**Computed electron affinity, ionisation energy and band gap for films that contain silicon**

Listed below are 6 films that contain silicon together with their electron affinity, ionisation energy and band gap, as calculated with PBEsol using VASP.

| crystal | crystal structure | film | electron affinity (eV) | ionisation energy (eV) | band gap (eV) |
|---|---|---|---|---|---|
| SrAl2Si2(11-20) | P-3m1 | 8.4 Å | 3.3 | 3.7 | 0.4 |
| Si3Ge(100) | C2/m | 12.7 Å, H-capped | 3.9 | 4.6 | 0.8 |
| SiGe(010) | Cm | 5.9 Å, H-capped | 3.4 | 4.7 | 1.3 |
| Si2Sn(100) | I4_1/amd | 4.1 Å, H-capped | 3.5 | 4.7 | 1.2 |
| SiSn(11-20) | P3m1 | 4.2 Å, H-capped | 3.1 | 5.0 | 1.9 |
| Zr5Si5S4O16(001) | – | 13 Å, S at the surface | 4.6 | 5.9 | 1.3 |

For most pairs of crystals, the one with the higher ionisation energy also has the larger band gap. Zr5Si5S4O16(001) and SiSn(11-20) run against this tendency. Zr5Si5S4O16(001) has the higher ionisation energy of the two (5.9 eV and 5.0 eV), while its band gap is smaller (1.3 eV and 1.9 eV). The largest band gap in the table belongs to SiSn(11-20) (1.9 eV), the smallest to SrAl2Si2(11-20) (0.4 eV).